A survey of crystals that contain tin: computed band gaps

Gathered in the table are 19 crystals that contain tin, together with their band gaps as calculated with GPAW using HSE06@PBE. Before these calculations, all structures were relaxed using PBE. Mean atomic masses are included for reference and follow from the formulas rather than from any calculation.

| crystal | structure | band gap (eV) | mean atomic mass (u) |
|---|---|---|---|
| Si4SnC5 | Cm | 1.880 | 29.1 |
| Si14GeSn | Amm2 | 0.991 | 36.5 |
| SiGeSnN4 | P2_1/m | 2.864 | 39.4 |
| SnPO3 | P2_1/c | 4.763 | 39.5 |
| ZrSiSn2O8 | C2/m | 3.922 | 40.4 |
| SrCaSn2O6 | P4/mmm | 2.895 | 46.1 |
| Sr2ZrSnO6 | P4/mcc | 4.900 | 48.1 |
| SnO2 | C2/c | 2.469 | 50.2 |
| Zr2HfSnO8 | P-42m | 5.615 | 50.6 |
| Si3Sn | R3 | 0.791 | 50.7 |
| ZrHfSn2O8 | I-4 | 4.611 | 52.9 |
| BaSrZrSnO6 | I-4 | 5.600 | 53.1 |
| ZrSn2N4 | Pm | 1.707 | 55.0 |
| Si2GeSn | P-4m2 | 0.584 | 61.9 |
| CsRbSn4Br5Cl5 | P1 | 3.753 | 79.4 |
| HfSnC2 | Cm | 2.631 | 80.3 |
| SnPb2O4 | I4/mmm | 3.158 | 85.3 |
| Sr3SnSe | P3m1 | 0.716 | 92.1 |
| ZnCdSnPb2Se5 | Cm | 0.841 | 110.6 |

The largest band gap in the set belongs to Zr2HfSnO8 (5.615 eV), and the smallest to Si2GeSn (0.584 eV). The mean atomic masses do not follow the band gaps in any recognisable way across these crystals. A mean band gap of 4.215 eV is found for the 9 crystals that contain oxygen, whereas the others reach an average of 1.676 eV.